## Computed distance to the site's neighbours and change in volume per atom across arsenic-doped crystals

Below are 13 arsenic-doped crystals with their distance to the site's neighbours and change in volume per atom. Each value was computed in the chgnet package at the CHGNet 0.3.0 level.

| crystal | crystal structure | defect | mean distance to neighbours (Å) | change in volume (%) |
|---|---|---|---|---|
| Ba5Ta4O15 | P-3m1 | As-doped, cell of 24 atoms | 2.4940 | 8.09 |
| AlGaIn2N4 | Pm | As-doped, cell of 32 atoms | 2.4821 | 4.46 |
| SiC | wurtzite | As-doped, cell of 36 atoms | 2.2668 | 4.14 |
| TaSi4C5 | P3m1 | As-doped, cell of 40 atoms | 2.3763 | 3.86 |
| MgCd2S3 | I-4m2 | As-doped, cell of 30 atoms | 2.6852 | 1.23 |
| BP | zinc blende | As-doped, cell of 32 atoms | 2.0978 | 0.77 |
| ZnS | zinc blende | As-doped, cell of 32 atoms | 2.3756 | 0.65 |
| ZnAg2SnS4 | Pmn2_1 | As-doped, cell of 32 atoms | 2.5222 | 0.39 |
| CaSi2 | R-3m | As-doped, cell of 24 atoms | 2.5168 | 0.29 |
| CuBiSeO | P4/nmm | As-doped, cell of 32 atoms | 2.4248 | 0.17 |
| Cd2SeS | R-3m | As-doped, cell of 28 atoms | 2.7841 | 0.10 |
| Si3Ge | P3m1 | As-doped, cell of 48 atoms | 2.4173 | 0.06 |
| Zn3CdSeS3 | Pm | As-doped, +1% biaxial strain in the (001) plane, cell of 32 atoms | 2.3991 | -0.20 |

Top of the range in distance to the site's neighbours: As-doped Cd2SeS, 2.7841 Å. Bottom: As-doped BP, 2.0978 Å. The change in volume per atom and the distance to the site's neighbours show no clear relation in this table.